### A look at the maximum shift of a host atom, defect formation energy and outward shift of the neighbours of sulfur vacancies

For this comparison I took 17 sulfur vacancies and calculated their maximum shift of a host atom, defect formation energy and outward shift of the neighbours with PBE+D3(BJ), using VASP.

```
crystal    crystal structure                                                                 defect  max. shift of a host atom (Å)  defect formation energy (eV)  mean outward shift of neighbours (Å)
TaPtSe2S2              P-3m1                                            S vacancy, cell of 23 atoms                           0.04                          2.05                                 -0.01
MoS2                P6_3/mmc  S vacancy, +1.5% biaxial strain in the (0001) plane, cell of 23 atoms                           0.04                          3.47                                 -0.02
NbWSeS3                 P3m1                              S vacancy (site 2 of 3), cell of 23 atoms                           0.05                          3.79                                 -0.04
W3MoS8                 P-6m2                              S vacancy (site 4 of 4), cell of 47 atoms                           0.05                          3.45                                 -0.05
Hf2SeS3                 P3m1                              S vacancy (site 2 of 3), cell of 23 atoms                           0.06                          4.30                                  0.05
W3Se2S4                 P3m1                              S vacancy (site 1 of 4), cell of 35 atoms                           0.06                          3.56                                 -0.06
ZrSnS4                 P-3m1                             S vacancy (next to 3 Zr), cell of 23 atoms                           0.07                          3.88                                  0.07
Mo4Se3S5                P3m1                              S vacancy (site 4 of 5), cell of 35 atoms                           0.08                          3.35                                  0.00
Pt3Se4S2                  R3                              S vacancy (site 2 of 2), cell of 35 atoms                           0.08                          1.88                                  0.00
NbW3SeS7                  Pm                              S vacancy (site 7 of 7), cell of 23 atoms                           0.09                          3.15                                 -0.05
NbWSe2S2                P3m1                             S vacancy (next to 3 Nb), cell of 23 atoms                           0.21                          3.09                                  0.14
ZrMoS4                 P-6m2                             S vacancy (next to 3 Mo), cell of 23 atoms                           0.24                          3.69                                  0.01
TiS2               CdI2 type    S vacancy, +3% biaxial strain in the (0001) plane, cell of 26 atoms                           0.32                          2.13                                  0.32
NbSeS                  P-3m1                                            S vacancy, cell of 23 atoms                           0.36                          2.89                                  0.18
Nb2SeS3                 P3m1                              S vacancy (site 1 of 3), cell of 23 atoms                           0.42                          2.75                                  0.15
TaNbS4              P6_3/mmc                             S vacancy (next to 3 Ta), cell of 35 atoms                           0.51                          3.22                                  0.22
SnSeS                   P3m1                              S vacancy (site 4 of 4), cell of 35 atoms                           0.63                          1.48                                  0.05
```

If I sort the table by outward shift of the neighbours, the S vacancy in TiS2 comes out on top at 0.32 Å and the S vacancy in W3Se2S4 at the bottom at -0.06 Å. The outward shift of the neighbours and the maximum shift of a host atom largely move in step: the larger the one, the larger the other, as a rule. The tendency does not hold for the S vacancy in Hf2SeS3 compared with the S vacancy in NbW3SeS7. Although the outward shift of the neighbours of the S vacancy in Hf2SeS3 is larger (0.05 Å against -0.05 Å), its maximum shift of a host atom, 0.06 Å, is smaller than the 0.09 Å of the S vacancy in NbW3SeS7. Likewise, the S vacancy in TaPtSe2S2 has a larger outward shift of the neighbours than the S vacancy in W3Se2S4 (-0.01 Å and -0.06 Å), while the maximum shift of a host atom of the S vacancy in TaPtSe2S2, 0.04 Å, is smaller than the 0.06 Å of the S vacancy in W3Se2S4. Splitting the table in two, I get a mean outward shift of the neighbours of -0.01 Å for the 5 crystals that contain tungsten and of 0.09 Å for the rest. The defects are neutral, and their energies are for atoms exchanged with the pure elements.